# Table of degree of spin polarisation near the Fermi level and maximum atomic spin moment for crystals that contain vanadium

For 12 crystals that contain vanadium, the degree of spin polarisation near the Fermi level and maximum atomic spin moment were calculated with SCAN in VASP and are given in the table. The crystal structures were relaxed beforehand with r2SCAN. The mean atomic mass column follows directly from each formula.

| crystal | structure | degree of spin polarisation (%) | mean atomic mass (u) | max. spin moment of an atom (μB) |
|---|---|---|---|---|
| VPt4Ge | P-6m2 | 42 | 150.65 | 1.451 |
| TiVPb2O6 | P4/mmm | 100 | 60.92 | 1.032 |
| Zr2HfVN4 | C2/m | 40 | 58.49 | 1.989 |
| VTlAgF6 | F-43m | 100 | 53.02 | 1.013 |
| Ba2VPN4 | P4mm | 39 | 51.58 | 1.030 |
| Ba2TiVO6 | P4/mmm | 100 | 46.95 | 1.028 |
| Sr2VO4 | I4/mmm | 98 | 41.45 | 0.990 |
| Sr2TiVO6 | P4/mmm | 100 | 37.00 | 0.975 |
| V3MoO6 | R3 | 40 | 34.48 | 1.787 |
| TiVO3 | cubic perovskite | 100 | 29.36 | 2.738 |
| Ca2TiVO6 | P4/mmm | 99 | 27.50 | 0.952 |
| TiVO4 | I-4m2 | 100 | 27.13 | 1.046 |

The largest maximum atomic spin moment in the table belongs to TiVO3 (2.738 μB), the smallest to Ca2TiVO6 (0.952 μB). Sorting by maximum atomic spin moment gives no recognisable order in degree of spin polarisation near the Fermi level. Compare VTlAgF6 and Ba2VPN4: maximum atomic spin moment 1.013 μB and 1.030 μB, degree of spin polarisation near the Fermi level 100 % and 39 %. Similar in one, clearly apart in the other.